This table gives defect formation energy, density of states near the Fermi level and outward shift of the neighbours for 13 point defects in crystals that contain palladium. The values are not measured. They were calculated with r2SCAN, using the unnamed plane-wave code.

```json
[
  {"crystal": "PdPt5Si5Ge", "crystal structure": "P4mm", "defect": "Si vacancy (site 3 of 5), cell of 47 atoms", "defect formation energy (eV)": 0.405, "DOS within 0.4 eV of the Fermi level (states/eV per atom)": 0.15, "mean outward shift of neighbours (Å)": 0.1},
  {"crystal": "Pd2PtIrSi4", "crystal structure": "Pm", "defect": "Ir vacancy, cell of 31 atoms", "defect formation energy (eV)": 2.594, "DOS within 0.4 eV of the Fermi level (states/eV per atom)": 0.21, "mean outward shift of neighbours (Å)": -0.1},
  {"crystal": "PdPtGe", "crystal structure": "Pm", "defect": "Pt vacancy (site 2 of 3), cell of 26 atoms", "defect formation energy (eV)": 0.874, "DOS within 0.4 eV of the Fermi level (states/eV per atom)": 0.24, "mean outward shift of neighbours (Å)": -0.1},
  {"crystal": "TiPd5Si", "crystal structure": "P4/mmm", "defect": "Pd-on-Si antisite, cell of 28 atoms", "defect formation energy (eV)": 2.946, "DOS within 0.4 eV of the Fermi level (states/eV per atom)": 0.31, "mean outward shift of neighbours (Å)": 0.1},
  {"crystal": "Mg2Pd3Si", "crystal structure": "R-3m", "defect": "Si vacancy, cell of 23 atoms", "defect formation energy (eV)": 2.432, "DOS within 0.4 eV of the Fermi level (states/eV per atom)": 0.32, "mean outward shift of neighbours (Å)": 0.0},
  {"crystal": "LaScPd6", "crystal structure": "P4/mmm", "defect": "Pd vacancy (next to 8 Pd and 4 Sc), cell of 31 atoms", "defect formation energy (eV)": 1.881, "DOS within 0.4 eV of the Fermi level (states/eV per atom)": 0.33, "mean outward shift of neighbours (Å)": 0.0},
  {"crystal": "Mg4Pd3", "crystal structure": "R-3", "defect": "Pd-on-Mg antisite (next to 7 Mg and 7 Pd), cell of 28 atoms", "defect formation energy (eV)": 1.858, "DOS within 0.4 eV of the Fermi level (states/eV per atom)": 0.38, "mean outward shift of neighbours (Å)": 0.0},
  {"crystal": "Cu2AuPd6Sn3", "crystal structure": "Pmmm", "defect": "Cu vacancy, cell of 23 atoms", "defect formation energy (eV)": 0.347, "DOS within 0.4 eV of the Fermi level (states/eV per atom)": 0.38, "mean outward shift of neighbours (Å)": 0.0},
  {"crystal": "ScPd6Sb", "crystal structure": "P4/mmm", "defect": "Sb-on-Sc antisite, cell of 32 atoms", "defect formation energy (eV)": 2.005, "DOS within 0.4 eV of the Fermi level (states/eV per atom)": 0.40, "mean outward shift of neighbours (Å)": 0.0},
  {"crystal": "ZrPdAs", "crystal structure": "P-62m", "defect": "Pd-on-Zr antisite, cell of 27 atoms", "defect formation energy (eV)": 1.171, "DOS within 0.4 eV of the Fermi level (states/eV per atom)": 0.46, "mean outward shift of neighbours (Å)": 0.0},
  {"crystal": "NiCuPd4Sn2", "crystal structure": "Pmmm", "defect": "Sn-on-Pd antisite (site 1 of 3), cell of 32 atoms", "defect formation energy (eV)": 1.644, "DOS within 0.4 eV of the Fermi level (states/eV per atom)": 0.47, "mean outward shift of neighbours (Å)": 0.0},
  {"crystal": "FeNi4Pd2Pt", "crystal structure": "P4mm", "defect": "Ni vacancy (next to 4 Ni, 4 Pd and 4 Pt), cell of 31 atoms", "defect formation energy (eV)": 1.247, "DOS within 0.4 eV of the Fermi level (states/eV per atom)": 0.87, "mean outward shift of neighbours (Å)": 0.0},
  {"crystal": "PdPt2", "crystal structure": "I4/mmm", "defect": "Pt vacancy, cell of 26 atoms", "defect formation energy (eV)": 0.925, "DOS within 0.4 eV of the Fermi level (states/eV per atom)": 1.43, "mean outward shift of neighbours (Å)": -0.1}
]
```

Knowing the density of states near the Fermi level of a crystal in this table does not tell us much about its outward shift of the neighbours. Among these crystals, the density of states near the Fermi level ranges from 0.15 states/eV per atom for the Si vacancy in PdPt5Si5Ge to 1.43 states/eV per atom for the Pt vacancy in PdPt2. Split the table in two groups. The 4 crystals that contain silicon have a mean density of states near the Fermi level of 0.25 states/eV per atom, and all others have a mean of 0.55 states/eV per atom.

Two conventions apply to the defect energies: the defects are neutral, and atoms are exchanged with the pure elements.